## Crystals with the rock-salt structure: longitudinal speed of sound and lattice parameter a

The longitudinal speed of sound and lattice parameter a of 19 crystals with the rock-salt structure are shown below. They were computed with CP2K at the LDA level.

| crystal | longitudinal speed of sound (km/s) | a (Å) |
|---|---|---|
| FeO | 6.89 | 4.193 |
| YS | 6.00 | 5.401 |
| ZrSi | 6.11 | 5.301 |
| ScN | 10.00 | 4.431 |
| TiN | 10.43 | 4.172 |
| CuTe | 4.03 | 5.388 |
| LaP | 5.28 | 5.953 |
| YSb | 4.43 | 6.056 |
| LaN | 5.81 | 5.240 |
| CdO | 5.23 | 4.669 |
| LaS | 5.09 | 5.788 |
| GeC | 7.03 | 4.288 |
| SnTe | 3.74 | 6.251 |
| MgO | 9.79 | 4.195 |
| LaBi | 3.46 | 6.512 |
| YN | 7.68 | 4.817 |
| SnSe | 4.10 | 5.896 |
| GaN | 7.85 | 4.204 |
| ZrN | 8.28 | 4.522 |

The table shows a tendency. The larger the lattice parameter a, the lower the longitudinal speed of sound, in most cases. ScN and FeO are an exception. ScN has the larger lattice parameter a (4.431 Å against 4.193 Å). Yet its longitudinal speed of sound is higher, at 10.00 km/s against 6.89 km/s. The lattice parameter a is almost equal for FeO (4.193 Å) and TiN (4.172 Å). The longitudinal speed of sound is not: 6.89 km/s against 10.43 km/s.